This table gives calculated minimum direct gap, effective electron mass and effective hole mass for 7 crystals that contain cadmium. The calculations used PBE+D3(BJ) and were run in VASP 6.6.1. The structures come from an earlier relaxation with PBEsol. The mean atomic mass is set by the formula alone, not by the calculations.

| crystal | structure | mean atomic mass (u) | minimum direct gap (eV) | electron mass (mₑ) | hole mass (mₑ) |
|---|---|---|---|---|---|
| MgZn2CdS4 | P3m1 | 49.5 | 1.9 | 0.19 | 0.53 |
| Cd2As3I | C2/c | 96.1 | 1.2 | 0.25 | 0.52 |
| SrCdSbF | P4/nmm | 85.2 | 0.8 | 0.20 | 0.30 |
| MgZn2CdO4 | R3m | 41.4 | 0.6 | 0.17 | 0.60 |
| ZnCdTeSe | Pmm2 | 96.1 | 0.7 | 0.07 | 0.17 |
| MgCd2HgTe4 | Cm | 120.0 | 0.8 | 0.07 | 0.17 |
| Cd3HgSe2S2 | Pmm2 | 95.0 | 0.4 | 0.05 | 0.14 |

- On the whole, the effective hole mass and the effective electron mass rise together, though not in every case.
- MgZn2CdO4 and Cd2As3I go against this. MgZn2CdO4 has the larger effective hole mass (0.60 mₑ against 0.52 mₑ), yet its effective electron mass is smaller (0.17 mₑ against 0.25 mₑ).
- MgZn2CdO4 has the largest effective hole mass in the table, at 0.60 mₑ. Cd3HgSe2S2 has the smallest effective hole mass, at 0.14 mₑ.